Results for films with (100) faces: density of states near the Fermi level and work function

The table lists the density of states near the Fermi level and work function of 15 films with (100) faces, calculated with PBE in SIESTA 5.4.2. Before these calculations, all structures had been relaxed with PBEsol.

| crystal | crystal structure | film | DOS within 0.2 eV of the Fermi level (states/eV per atom) | work function (eV) |
|---|---|---|---|---|
| WSiGe(100) | I4mm | 6.5 Å | 0.733 | 4.64 |
| InPd2Sb(100) | Pmn2_1 | 7.9 Å | 0.380 | 4.30 |
| Cu3Sn(100) | Pmmn | 4.3 Å | 0.513 | 4.44 |
| PdPtSiGe(100) | Pmn2_1 | 5.3 Å | 0.451 | 4.48 |
| CoNiIrSi6(100) | Imm2 | 7.6 Å | 0.440 | 4.81 |
| Cu3Se2(100) | P-42_1m | 9.4 Å | 0.677 | 5.30 |
| NiCu5(100) | C2/m | 18.4 Å | 0.459 | 4.76 |
| VO2(100) | rutile | 9.1 Å | 0.384 | 5.61 |
| TaWMo(100) | I4mm | 7.9 Å | 1.081 | 3.38 |
| Hf5TiC6(100) | C2/m | 14.5 Å | 0.249 | 3.10 |
| NbVN2(100) | Imm2 | 8.5 Å | 0.649 | 3.69 |
| TaMoSi2Ge2(100) | C2/m | 16.3 Å | 0.471 | 4.09 |
| FeCo(100) | Cmmm | 5.6 Å | 1.078 | 3.71 |
| Si5Se2O8(100) | – | 10 Å, Se at the surface | 0.070 | 3.56 |
| CuAg2Sn(100) | Pmn2_1 | 4.6 Å | 0.486 | 4.32 |

Of all entries, VO2(100) has the largest work function, 5.61 eV, and Hf5TiC6(100) the smallest, 3.10 eV. The data give no sign of a clear connection between work function and density of states near the Fermi level. With 3.69 eV and 3.71 eV, the work function of NbVN2(100) and FeCo(100) is almost equal. Their density of states near the Fermi level differs clearly, 0.649 states/eV per atom for NbVN2(100) and 1.078 states/eV per atom for FeCo(100).